**A comparison of elastic constant C11 and Debye temperature across crystals that contain silver**

This section turns to 7 crystals that contain silver, whose elastic constant C11 and Debye temperature were computed with PET-MAD-S 1.6 as implemented in UPET 0.3.1 and are listed in the table that follows.

| crystal | structure | C11 (GPa) | elastic Debye temperature (K) |
|---|---|---|---|
| InAgS2 | I-42d | 64 | 170.75 |
| Cu2AgSbSe4 | I-42m | 70 | 190.14 |
| NaAgF2 | P4/mmm | 74 | 233.15 |
| LiAlAg2 | Heusler | 100 | 314.13 |
| Al3Cu3Ag | R3m | 168 | 370.05 |
| AgPt | P4/mmm | 239 | 204.79 |
| AgWO3 | cubic perovskite | 465 | 444.37 |

- As a rough tendency, rather than a strict rule, the Debye temperature is higher for those crystals whose elastic constant C11 is higher.
- An exception can be seen in AgPt compared with LiAlAg2, since AgPt has a higher elastic constant C11 (239 GPa as opposed to 100 GPa) but a lower Debye temperature (204.79 K as opposed to 314.13 K).
- Of all the crystals listed, AgWO3 shows the highest elastic constant C11 (465 GPa), while the lowest elastic constant C11 belongs to InAgS2 (64 GPa).